Calculated Drude plasma energy, elastic constant C12, Debye temperature and mean nearest-neighbour distance for crystals of space group I4/mmm that contain copper

We used the unnamed code with PBEsol to calculate the Drude plasma energy, elastic constant C12, Debye temperature and mean nearest-neighbour distance of 15 crystals of space group I4/mmm that contain copper, and the table summarizes what came out.

```
crystal,Drude plasma energy (eV),C12 (GPa),elastic Debye temperature (K),mean nearest-neighbour distance (Å)
Ti2GaCu,4.9,90.5,349.6,2.7149
Ti3Cu2,4.0,108.9,412.9,2.6030
Cu2AgAu,8.3,114.3,240.8,2.6668
Cu2AgPt,6.4,120.3,283.9,2.6218
InCuAu2,8.9,120.8,154.2,2.8251
HfCu2Si2,3.4,121.2,391.3,2.4021
InNi2Cu,6.0,125.2,359.6,2.5845
InCuPd2,6.9,130.8,301.0,2.7212
NiCu2Ag,5.9,142.3,334.4,2.5794
Nb3Cu2,5.1,154.6,359.3,2.6610
V3Cu2,4.1,169.7,450.2,2.5017
Ta3Cu2,4.8,183.0,300.1,2.6620
Cu2PtRh,5.5,185.6,313.4,2.6050
NiCu2Pt,5.9,197.9,317.4,2.5682
NiCu2Ru,3.5,198.4,377.9,2.5397
```

At one end of the range sits InCuAu2, whose Drude plasma energy is 8.9 eV, and at the other end sits HfCu2Si2, with 3.4 eV. The Debye temperature tends to run against the Drude plasma energy, being lower for most crystals whose Drude plasma energy is higher. InNi2Cu and Ta3Cu2 go against this tendency: with a Drude plasma energy of 6.0 eV, InNi2Cu exceeds Ta3Cu2 (4.8 eV) in this respect, yet its Debye temperature, 359.6 K, is higher than that of Ta3Cu2, 300.1 K. Replacing one element by its heavier group neighbours does not shift the Drude plasma energy the same way at each step: V3Cu2 4.1 eV, Nb3Cu2 5.1 eV, Ta3Cu2 4.8 eV.